# Band gap and effective electron mass for a set of crystals that contain lithium

Listed are 8 crystals that contain lithium and their band gap and effective electron mass. The calculations used PBEsol and were carried out in VASP.

```
crystal    structure  band gap (eV)  electron mass (mₑ)
NaLi2N3O6       Imm2           2.05               3.790
Li2W2O7          P-1           3.51               3.354
Li2ZrSO6          R3           2.95               0.932
Li2Se          Pn-3m           2.46               0.356
Li3AgBr4        R-3m           2.88               0.349
LiZn5O3F5        R3m           1.80               0.327
CaLiGaP2       I-4m2           0.45               0.272
Li9Sb2As        Cmcm           0.43               0.272
```

In most pairs of crystals, the one with the larger effective electron mass also has the larger band gap. Not every crystal fits. NaLi2N3O6 has the larger effective electron mass (3.790 mₑ, against 0.932 mₑ for Li2ZrSO6) but the smaller band gap (2.05 eV, against 2.95 eV).

Splitting the table helps here. The 4 crystals that contain oxygen have a mean band gap of 2.58 eV, the others one of 1.55 eV. The band gap ranges from 0.43 eV for Li9Sb2As to 3.51 eV for Li2W2O7.